A survey of work function and density of states near the Fermi level in films that contain molybdenum

What follows is a table of 18 films that contain molybdenum, each given with its work function and density of states near the Fermi level. None of these figures was measured: they come from calculations with r2SCAN, carried out in GPAW. Relaxation of the crystal structures preceded these calculations and was carried out with PBEsol.

```
crystal          crystal structure                     film  work function (eV)  DOS within 0.2 eV of the Fermi level (states/eV per atom)
WMoSi2Ge2(100)                C2/m                   16.0 Å                4.56                                                        0.3
MoGe2(100)                    Pnma                   12.6 Å                4.88                                                        0.4
WMo(010)                      Cmmm                   11.1 Å                4.65                                                        0.7
RuWMo(001)                       –  13 Å, Ru at the surface                4.55                                                        1.1
WMoGe2(10-10)                    –   8 Å, Ge at the surface                4.46                                                        0.7
W2Mo3Si10(100)                   –    8 Å, W at the surface                5.03                                                        0.5
Ti3Mo2Ge10(001)                  –  11 Å, Mo at the surface                4.54                                                        0.7
TiTaMo2(010)                     –   9 Å, Ta at the surface                4.88                                                        0.9
Ta2Co9Mo(0001)                R-3m                   12.3 Å                5.04                                                        1.1
Hf2TiMoC4(010)                C2/m                    4.7 Å                3.79                                                        0.5
W2MoSi5Ge(010)                  Cm                    4.6 Å                4.54                                                        0.5
MoP(11-20)                 WC type                    9.6 Å                4.59                                                        0.8
Ta3Co2Mo(110)                 Fmm2                    8.5 Å                4.38                                                        1.0
W2Mo5(001)                    C2/m                    5.2 Å                3.85                                                        1.1
MoC(11-20)                 WC type                    8.7 Å                4.28                                                        0.4
WMoSi4(100)                   Cmmm                    4.5 Å                4.21                                                        0.6
MoP2(100)                     C2/m                    3.7 Å                4.65                                                        0.6
MoSiGe(110)                   I4mm                   11.5 Å                4.15                                                        0.5
```

In this table, the work function and the density of states near the Fermi level show no clear relation to each other. The largest work function in the table belongs to Ta2Co9Mo(0001) (5.04 eV), the smallest to Hf2TiMoC4(010) (3.79 eV). A mean work function of 4.77 eV is found for the 3 entries that contain tantalum, compared with 4.45 eV for the rest.